# The band gap, minimum optical phonon frequency and volume per atom of crystals that contain aluminium from calculation

We calculated the band gap, minimum optical phonon frequency and volume per atom of 7 crystals that contain aluminium with r2SCAN+rVV10, using the unnamed plane-wave code, and collected the results in the table below.

```
crystal        structure  band gap (eV)  min. optical phonon at Γ (cm⁻¹)  volume per atom (Å³)
Al3As2P             P3m1           1.68                             71.6                  21.9
RbKAl2Br8           Cmmm           2.88                            -43.6                  31.8
TaNbAl2Pb4O12     I4/mmm           1.45                            -55.1                  12.1
ScAlBN3             P3m1           3.04                            -71.7                  10.2
YAl2N3             P-3m1           0.93                            143.6                  10.3
MgHfAl2O6         P4/mmm           2.88                           -219.4                   9.4
SrHfAl2O6         P4/mmm           2.60                           -211.9                   9.9
```

The calculations placed YAl2N3 at the top of the range in minimum optical phonon frequency, with 143.6 cm⁻¹, and MgHfAl2O6 at the bottom, with -219.4 cm⁻¹. Crystals with a larger volume per atom mostly showed a higher minimum optical phonon frequency as well. Against this tendency, the volume per atom of RbKAl2Br8 (31.8 Å³) exceeded that of YAl2N3 (10.3 Å³), while the minimum optical phonon frequency of RbKAl2Br8, at -43.6 cm⁻¹, was lower than that of YAl2N3, at 143.6 cm⁻¹. The mean minimum optical phonon frequency was -162.1 cm⁻¹ among the 3 crystals that contain oxygen and 25.0 cm⁻¹ among the others.

Phonon frequencies were tabulated with imaginary values shown as negative. A negative value was read as evidence that the structure was unstable in this form.